## Calculated densities of crystals of space group Cm

Calculations with vdW-DF-cx in SIESTA 5.4.2 gave the densities of 7 crystals of space group Cm, which are listed here. The mean atomic mass is derived from the formula of each crystal and is not a calculated quantity.

```
crystal      mean atomic mass (u)  density (g/cm³)
VInAs2I2                     94.9            5.553
Al8Sb3As5                    59.7            3.860
In6Bi2Sb3P                  125.3            5.957
In8Sb3As5                   103.7            5.498
GaSb3Te4Se2                 110.3            6.143
Ga8Sb3As5                    81.1            5.234
GaInSbAs                     95.3            5.408
```

Crystals with a higher density tend to have a higher mean atomic mass. The tendency does not hold for VInAs2I2 and In8Sb3As5. The density of VInAs2I2 is higher, 5.553 g/cm³ against 5.498 g/cm³, but its mean atomic mass, 94.9 u, is lower than that of In8Sb3As5, 103.7 u. The relation used is: density in g/cm³ = 1.6605 × mean atomic mass in u / volume per atom in Å³. Moving down the group in the series Al8Sb3As5 3.860 g/cm³, Ga8Sb3As5 5.234 g/cm³, In8Sb3As5 5.498 g/cm³, the density grows at each step.